Calculated effective hole mass, minimum direct gap and mean nearest-neighbour distance of crystals that contain lead

We calculated the effective hole mass, minimum direct gap and mean nearest-neighbour distance of 6 crystals that contain lead with r2SCAN, using the unnamed plane-wave code, and the results are collected in the following table.

\begin{tabular}{lrrr}
\hline
crystal & hole mass (mₑ) & minimum direct gap (eV) & mean nearest-neighbour distance (Å) \\
\hline
Cs2Pb2IBr2Cl3 (Pmm2) & 0.21 & 1.971 & 3.11 \\
CdPbSe2 (R-3m) & 0.40 & 0.978 & 2.94 \\
Pb6SeS5 (P-6m2) & 0.30 & 1.597 & 2.92 \\
HgPb2SeS2 (P-3m1) & 0.53 & 0.938 & 2.91 \\
ZnSnPbSe4 (I-4) & 1.32 & 1.447 & 2.57 \\
PbTiO3 (cubic perovskite) & 0.45 & 1.924 & 2.13 \\
\hline
\end{tabular}

The largest effective hole mass in the table is that of ZnSnPbSe4, at 1.32 mₑ, whereas Cs2Pb2IBr2Cl3, at 0.21 mₑ, has the smallest. In general, a larger mean nearest-neighbour distance is accompanied by a smaller effective hole mass. An exception is CdPbSe2: its mean nearest-neighbour distance (2.94 Å) is larger than that of Pb6SeS5 (2.92 Å), yet its effective hole mass (0.40 mₑ) is larger than that of Pb6SeS5 (0.30 mₑ).